Calculated volume per atom, density and band gap for crystals that contain magnesium

The values in the table are computed ones: the volume per atom, density and band gap of 13 crystals that contain magnesium, from WC runs in SIESTA. The mean atomic mass is not a calculated property here. It is taken straight from the composition given by the formula.

```
crystal               volume per atom (Å³)  density (g/cm³)  band gap (eV)  mean atomic mass (u)
MgH2 (Pa-3)                          9.153              1.6          2.570                   8.8
Mg3ZnF8 (C2/m)                      11.358              3.5          5.846                  24.2
MgScNO (P4/mmm)                     10.590              3.9          0.792                  24.8
K2MgZnF6 (Fm-3m)                    13.164              3.6          5.870                  28.2
Mg8Si3Ge (Pm-3m)                    21.495              2.3          0.207                  29.3
Mg3Zn3Cd2O8 (Cm)                    13.024              5.0          0.625                  38.9
Mg2Zn3Se2S3 (R3m)                   22.379              3.7          1.911                  49.9
Mg2ScSe3F (P-6m2)                   18.353              4.5          1.575                  49.9
MgZnSeS (P3m1)                      23.103              3.6          1.698                  50.2
Mg2Ag2CS (P4mm)                     17.626              4.8          0.338                  51.4
MgIn2S4 (spinel)                    22.728              4.0          1.702                  54.6
Mg2Sn (antifluorite)                25.809              3.6          0.000                  55.8
Mg3TeSe2 (P3m1)                     28.766              3.4          1.703                  59.7
```

- Most crystals with a higher mean atomic mass also show a larger volume per atom, but this holds as a tendency rather than a rule.
- Compare Mg2Ag2CS with Mg2Zn3Se2S3. Although Mg2Ag2CS has a higher mean atomic mass (51.4 u versus 49.9 u), its volume per atom is smaller (17.626 Å³ versus 22.379 Å³).
- The mean volume per atom is 23.150 Å³ among the 4 crystals that contain selenium and 16.105 Å³ among the rest.